Each row below is one of 6 films that contain tellurium, with its maximum atomic spin moment, density of states near the Fermi level and work function as calculated by VASP using LDA. Before these calculations, the crystal structures had been relaxed with PBEsol.

```
crystal         crystal structure    film  max. spin moment of an atom (μB)  DOS within 0.2 eV of the Fermi level (states/eV per atom)  work function (eV)
ZnCrTe2(11-20)               R-3m   5.9 Å                             3.773                                                       0.55                 4.6
MnPdTe2(10-10)              P-3m1  14.3 Å                             3.581                                                       0.61                 5.0
MnFeTe2(10-10)              P-3m1  14.1 Å                             3.404                                                       0.81                 4.8
Cr2SbTe(11-20)              P-6m2   4.0 Å                             3.000                                                       0.67                 4.8
CrPtTe2(11-20)              P-3m1   8.3 Å                             2.904                                                       0.70                 4.8
Fe2TeSe(100)                 Pmmn   3.9 Å                             1.004                                                       1.02                 4.7
```

- The maximum atomic spin moment mostly runs against the density of states near the Fermi level: when the density of states near the Fermi level is higher, the maximum atomic spin moment is usually smaller.
- An example that goes the other way: the density of states near the Fermi level of MnFeTe2(10-10) (0.81 states/eV per atom) is higher than that of Cr2SbTe(11-20) (0.67 states/eV per atom), and still MnFeTe2(10-10) has a larger maximum atomic spin moment, 3.404 μB compared with 3.000 μB.
- If you sort by density of states near the Fermi level, Fe2TeSe(100) comes out on top with 1.02 states/eV per atom, while ZnCrTe2(11-20) sits at the bottom with 0.55 states/eV per atom.